**Exercise: densities of states near the Fermi level for a set of crystals of space group P-6m2**

Consider the following 7 crystals of space group P-6m2. Their densities of states near the Fermi level were calculated using GPAW 26.7.0 at the MS2 level, and the results are given in the table. All geometries were taken from earlier relaxations with r2SCAN. We should add that the mean atomic mass comes from the formula of each crystal rather than from the calculations.

| crystal | DOS within 0.2 eV of the Fermi level (states/eV per atom) | mean atomic mass (u) |
|---|---|---|
| AlBC | 0.16 | 16.6 |
| ZnBC | 0.24 | 29.4 |
| GaBC | 0.21 | 30.8 |
| InBC | 0.21 | 45.9 |
| TaVCo6 | 0.70 | 73.2 |
| HfTaC2 | 0.27 | 95.9 |
| AgAu2Sn | 0.50 | 155.1 |

- At one end of the range of densities of states near the Fermi level stands TaVCo6, with 0.70 states/eV per atom. At the other end is AlBC, with 0.16 states/eV per atom.
- The mean atomic mass and the density of states near the Fermi level broadly rise together: the crystals with a higher mean atomic mass are, for the most part, those with a higher density of states near the Fermi level.
- This does not hold for every pair. Although the mean atomic mass of InBC (45.9 u) is higher than that of ZnBC (29.4 u), the density of states near the Fermi level of InBC is lower: 0.21 states/eV per atom against 0.24 states/eV per atom.